Density of states near the Fermi level and mean nearest-neighbour distance for a set of crystals of space group Pmm2

The table below gives the density of states near the Fermi level and mean nearest-neighbour distance of 12 crystals of space group Pmm2, calculated with PBEsol in the unnamed code.

```
crystal     DOS within 0.2 eV of the Fermi level (states/eV per atom)  mean nearest-neighbour distance (Å)
Zr3Ag3Hg2                                                        0.62                                 2.90
Hf2TiMoSi4                                                       0.60                                 2.63
Ta2SiGe                                                          0.36                                 2.67
TaV2MoSi4                                                        0.61                                 2.54
CaVAsBr                                                          0.47                                 2.59
TiWC2                                                            0.84                                 2.16
Sr2InPS6                                                         0.02                                 2.40
ZrHf3                                                            0.83                                 3.10
Zr3Zn2Ag3                                                        0.56                                 2.83
Zr3In2Ag3                                                        0.81                                 2.95
Ni6PdPt                                                          1.82                                 2.49
ZrHf2VSi4                                                        0.52                                 2.60
```

As far as this table shows, the density of states near the Fermi level gives no clear indication of the mean nearest-neighbour distance. The density of states near the Fermi level is highest for Ni6PdPt and lowest for Sr2InPS6, at 1.82 states/eV per atom and 0.02 states/eV per atom. TiWC2 and ZrHf3 have nearly the same density of states near the Fermi level (0.84 states/eV per atom and 0.83 states/eV per atom) but clearly different values of mean nearest-neighbour distance (2.16 Å and 3.10 Å).